# Computed distance to the site's neighbours and change in volume per atom of point defects in crystals that contain gallium

For 11 point defects in crystals that contain gallium, the table gives the distance to the site's neighbours and change in volume per atom calculated with PBE in Quantum ESPRESSO 7.5.

| crystal | crystal structure | defect | mean distance to neighbours (Å) | change in volume (%) |
|---|---|---|---|---|
| BaGa2H2 | P-3m1 | O-doped, cell of 30 atoms | 1.94 | 3.122 |
| Sc3GaN4 | Pmm2 | Si-doped, cell of 32 atoms | 2.01 | -0.488 |
| YAlGa4N6 | P3m1 | 16.7% C | 2.04 | 1.729 |
| Sc2GaInN4 | I4/mmm | Co-doped, cell of 32 atoms | 2.12 | -0.316 |
| GaIn3N4 | P3m1 | 6.25% C | 2.18 | 0.412 |
| GaInP2 | P3m1 | Ru-doped, cell of 36 atoms | 2.29 | -0.411 |
| CaGaN | P4/nmm | Mg-doped, cell of 24 atoms | 2.40 | -2.340 |
| GaP | zinc blende | 12.5% Ge | 2.43 | 1.877 |
| GaIn5As4P2 | Cm | Zn-doped, cell of 24 atoms | 2.46 | -2.551 |
| AlGa3InAs5 | Imm2 | 20% Si | 2.47 | -0.977 |
| GaSb | zinc blende | 25% Sn | 2.90 | 8.750 |

- The largest distance to the site's neighbours in the table belongs to GaSb with 25% Sn (2.90 Å), the smallest to O-doped BaGa2H2 (1.94 Å).
- There is no clear link between change in volume per atom and distance to the site's neighbours among these crystals.
- A mean distance to the site's neighbours of 2.15 Å is found for the 5 crystals that contain nitrogen, against 2.42 Å for the others.